### Computed density and volume per atom for crystals of space group P6/mmm that contain arsenic

This table gives calculated values, not measured ones: the density and volume per atom of 11 crystals of space group P6/mmm that contain arsenic, obtained with PBE in VASP. The mean atomic mass in the table follows from the formula and is not a calculated result. The densities from PBE tend to be slightly low because the method usually gives slightly larger volumes than measured.

| crystal | mean atomic mass (u) | density (g/cm³) | volume per atom (Å³) |
|---|---|---|---|
| Rb3AlAs2 | 72.2 | 1.8 | 65.4 |
| Ca3As | 48.8 | 2.7 | 29.9 |
| Sc2InSbAs2 | 79.4 | 3.2 | 41.3 |
| Sc6As | 49.2 | 3.6 | 22.7 |
| Ag2SiAs2 | 78.7 | 4.5 | 29.2 |
| Ga3As | 71.0 | 4.6 | 25.7 |
| AuSbAs4 | 103.1 | 5.0 | 34.3 |
| PrAu2As3 | 126.6 | 5.1 | 41.1 |
| GaIn3As2 | 94.0 | 5.5 | 28.4 |
| AsTe2 | 110.0 | 7.0 | 26.1 |
| HoNb2As3 | 95.9 | 7.8 | 20.5 |

Rb3AlAs2 marks the lower end of the density values with 1.8 g/cm³, and HoNb2As3 the upper end with 7.8 g/cm³. Ranking the crystals by mean atomic mass and by density gives broadly similar orders, with a higher mean atomic mass usually meaning a higher density. Sc2InSbAs2 departs from this tendency: its mean atomic mass is higher than that of Ga3As (79.4 u against 71.0 u), yet its density is lower (3.2 g/cm³ against 4.6 g/cm³). Density equals the mean atomic mass over the volume per atom. For Sc2InSbAs2 the volume per atom is 41.3 Å³, for Ga3As it is 25.7 Å³, and this gap is large enough that Sc2InSbAs2 ends up less dense despite its heavier atoms. For Rb3AlAs2 and Ga3As, the density differs clearly (1.8 g/cm³ and 4.6 g/cm³), although the mean atomic mass is nearly the same (72.2 u and 71.0 u).